We ran r2SCAN calculations in VASP for 16 point defects in crystals that contain boron and report their gap between filled and empty levels and defect formation energy in the following table.

| crystal | crystal structure | defect | gap between filled and empty levels (eV) | defect formation energy (eV) |
|---|---|---|---|---|
| BN | zinc blende | N interstitial, cell of 55 atoms | 0.000 | 12.51 |
| NaMgBO3 | C2/c | B vacancy, cell of 35 atoms | 0.767 | 10.44 |
| BP | wurtzite | P interstitial, cell of 37 atoms | 0.000 | 9.07 |
| AlBN2 | P3m1 | N-on-Al antisite, cell of 36 atoms | 2.313 | 7.40 |
| AlGaB4N6 | Pm | B vacancy (site 3 of 4), cell of 23 atoms | 0.000 | 7.25 |
| B2AsP | P-4m2 | P interstitial, cell of 33 atoms | 0.000 | 6.65 |
| InB4Sb4P | I-4 | In interstitial, cell of 31 atoms | 0.000 | 4.64 |
| B6P5N | Cm | B vacancy (site 2 of 4), cell of 35 atoms | 0.000 | 3.54 |
| FeBO3 | R-3c | O interstitial, cell of 41 atoms | 1.574 | 2.99 |
| BPO4 | I-4 | Li interstitial, cell of 31 atoms | 0.000 | 2.83 |
| GaB2As3 | Imm2 | As vacancy (3-fold site), cell of 29 atoms | 0.000 | 2.63 |
| KBe2BO3F2 | R32 | O interstitial, cell of 37 atoms | 4.662 | 2.26 |
| GaB2As2N | P3m1 | B-on-Ga antisite, cell of 54 atoms | 0.037 | 1.92 |
| AlB4Sb4N | R3m | Al-on-B antisite (site 3 of 4), cell of 30 atoms | 0.000 | 1.16 |
| B2O3 | P3_121 | F interstitial, cell of 46 atoms | 1.390 | 0.96 |
| CuBS2 | I-42d | Cu vacancy, cell of 31 atoms | 0.000 | 0.65 |

The gap between filled and empty levels does not follow the defect formation energy in any clear way in this set. The defect formation energy ranges from 0.65 eV for the Cu vacancy in CuBS2 to 12.51 eV for the N interstitial in BN.

Keep in mind that these are neutral defects, and that their energies assume atoms are exchanged with the pure elements.